Listed below are 17 films with (10-10) faces with their band gap and ionisation energy, as obtained from PBE calculations in VASP 6.6.1.

```
crystal,crystal structure,film,band gap (eV),ionisation energy (eV)
Li4BrCl3(10-10),–,"14 Å, Br at the surface",4.83,6.8
Na3ICl2(10-10),P-3m1,11.0 Å,3.13,5.7
BeTe(10-10),wurtzite,13.8 Å,2.01,5.2
SiO2(10-10),P3_121,7.2 Å,2.00,7.5
Al2GaB3P3N3(10-10),P31m,4.8 Å,1.48,5.4
ZnTe(10-10),wurtzite,15.1 Å,1.45,5.2
AlInO3(10-10),P6_3/mmc,5.7 Å,1.43,6.0
GaIn5P6(10-10),P31m,6.2 Å,1.23,5.4
ScInS3(10-10),P6_3/mmc,10.8 Å,0.97,5.8
CuCl(10-10),wurtzite,16.6 Å,0.92,5.2
NaInO2(10-10),R-3m,5.7 Å,0.69,5.7
HgTe(10-10),P3_121,9.6 Å,0.59,4.8
Pb3Te2S(10-10),P-3m1,7.8 Å,0.56,4.6
Al3Ga2InSb6(10-10),P31m,6.7 Å,0.54,5.0
Zn3CdO4(10-10),–,"11 Å, Cd at the surface",0.37,5.0
In2SbAs(10-10),–,"8 Å, Sb at the surface",0.28,4.3
AlAuO2(10-10),P6_3/mmc,10.2 Å,0.27,4.9
```

- Among the listed crystals, the ionisation energy of SiO2(10-10) is highest and that of In2SbAs(10-10) is lowest, with 7.5 eV and 4.3 eV respectively.
- A tendency is seen for the band gap to be larger where the ionisation energy is higher.
- An exception to this tendency is ScInS3(10-10): its ionisation energy is higher than that of BeTe(10-10) (5.8 eV against 5.2 eV), yet its band gap is smaller (0.97 eV against 2.01 eV).
- Na3ICl2(10-10) and ScInS3(10-10) have nearly the same ionisation energy (5.7 eV and 5.8 eV), but clearly different values of the band gap (3.13 eV and 0.97 eV).